### Minimum direct gap and volume per atom across a set of crystals of space group R3

We have now calculated the minimum direct gap and volume per atom for 7 crystals of space group R3, using SCAN in GPAW, and the results are collected in the table. Unlike the other columns, the mean atomic mass comes straight from the formula rather than from the calculations.

| crystal | minimum direct gap (eV) | volume per atom (Å³) | mean atomic mass (u) |
|---|---|---|---|
| CsKHfH6O6 | 5.6 | 11.7 | 30 |
| Ru4SiGe3 | 0.3 | 13.8 | 81 |
| CsKGeH6O6 | 4.7 | 11.1 | 23 |
| ZnCdSn2O6 | 2.0 | 12.1 | 51 |
| CsKSnH6O6 | 4.4 | 11.6 | 26 |
| MgCdSn2O6 | 2.6 | 12.0 | 47 |
| CsKPbH6O6 | 2.8 | 12.0 | 32 |

Where the volume per atom is larger, the mean atomic mass is usually higher too.